Using UPET 0.3.1 with PET-OMAD-S, I obtained lattice thermal conductivity at 300 K and entropy at 298 K for 10 crystals that contain selenium. These are listed in the table.

```
crystal,structure,lattice thermal conductivity at 300 K (W/(m K)),entropy at 298 K (J/(K·mol of atoms))
ZnBe3Se4,P-43m,29,25.29
Li2Se,antifluorite,9,25.65
ZnCdTeSe,Pmm2,5,42.46
ZnBeSe2,P-4m2,24,28.80
MgCd2Se3,P3m1,5,40.53
YTlSe2,R-3m,1,46.26
ZnCdSe2,P3m1,4,40.24
RbLuSe2,R-3m,3,43.11
CdSe,zinc blende,9,43.33
KInSe2,I4/mcm,2,43.17
```

Of all the crystals, YTlSe2 has the highest entropy at 298 K, at 46.26 J/(K·mol of atoms), and ZnBe3Se4 has the lowest, at 25.29 J/(K·mol of atoms). Sorting by entropy at 298 K shows a tendency: the crystals with a higher entropy at 298 K mostly have a lower lattice thermal conductivity at 300 K. This does not hold for CdSe and ZnCdSe2. Although CdSe has the higher entropy at 298 K (43.33 J/(K·mol of atoms) against 40.24 J/(K·mol of atoms)), its lattice thermal conductivity at 300 K of 9 W/(m K) is higher than that of ZnCdSe2, 4 W/(m K). A pair with similar entropy at 298 K but distinct lattice thermal conductivity at 300 K is ZnBe3Se4 (25.29 J/(K·mol of atoms), 29 W/(m K)) and Li2Se (25.65 J/(K·mol of atoms), 9 W/(m K)).